Maximum gap near the Fermi level and maximum atomic spin moment of point defects in crystals that contain germanium

Calculations with PW91 in GPAW gave the maximum gap near the Fermi level and maximum atomic spin moment of 6 point defects in crystals that contain germanium. The table below shows the results. The crystal structures had been relaxed with PBEsol before these calculations.

| crystal | crystal structure | defect | max. gap near the Fermi level (eV) | max. spin moment of an atom (μB) |
|---|---|---|---|---|
| ZnCu2GeS4 | I-42m | Ge vacancy, cell of 31 atoms | 0.4 | 0.00 |
| MgGeO3 | R-3 | Mg vacancy, cell of 39 atoms | 3.8 | 0.18 |
| Si2GeN4 | Pm | C-doped, cell of 28 atoms | 2.7 | 0.24 |
| SiGeSn2O8 | Cmm2 | Sn vacancy (site 2 of 2), cell of 23 atoms | 1.3 | 0.38 |
| GeSn3O8 | Pmmm | F interstitial, cell of 25 atoms | 1.0 | 0.42 |
| Si3GeO8 | C2 | Si vacancy (site 1 of 2), cell of 23 atoms | 2.9 | 0.59 |

The maximum gap near the Fermi level ranges from 0.4 eV for the Ge vacancy in ZnCu2GeS4 to 3.8 eV for the Mg vacancy in MgGeO3. The maximum atomic spin moment does not follow the maximum gap near the Fermi level in any clear way here.